**Table of minimum direct gaps for crystals of four elements**

Calculated data: minimum direct gaps of 16 crystals of four elements. Method: mBJ. Program: VASP 6.6.1. The calculations use structures relaxed beforehand with PBEsol. Unlike the other columns, the mean atomic mass is derived from the formula.

```
crystal       structure  minimum direct gap (eV)  mean atomic mass (u)
Sr2ZrHfO6          Amm2                      5.2                    54
Sr3HfSnO7          I4mm                      5.0                    56
Hf4Zn3SnO12        Im-3                      4.8                    61
HfZn4SiO8           I-4                      4.6                    43
ScAlGa2N4         P-42m                      4.1                    33
TiZn2SnO6            R3                      3.8                    39
Al2SiSnO6            R3                      3.1                    30
LiInSn2O6          Pmm2                      2.9                    46
Sn2Pb4Sb2O13       Imm2                      2.7                    72
Zn2CdSe2S         I-4m2                      2.6                    72
Ti2SnPb3O9       P4/mmm                      2.4                    65
ScAl2In3N6         P3m1                      1.8                    44
LiAuRe2O8           I-4                      1.6                    59
NaLiBi2O6            R3                      1.3                    54
GaAgHg2O4          P2/m                      0.6                    80
NaNb2CuO6            R3                      0.5                    37
```

Sr2ZrHfO6 has the largest minimum direct gap in the table, 5.2 eV. NaNb2CuO6 has the smallest minimum direct gap, 0.5 eV. Sorting by minimum direct gap does not put the mean atomic mass in any clear order.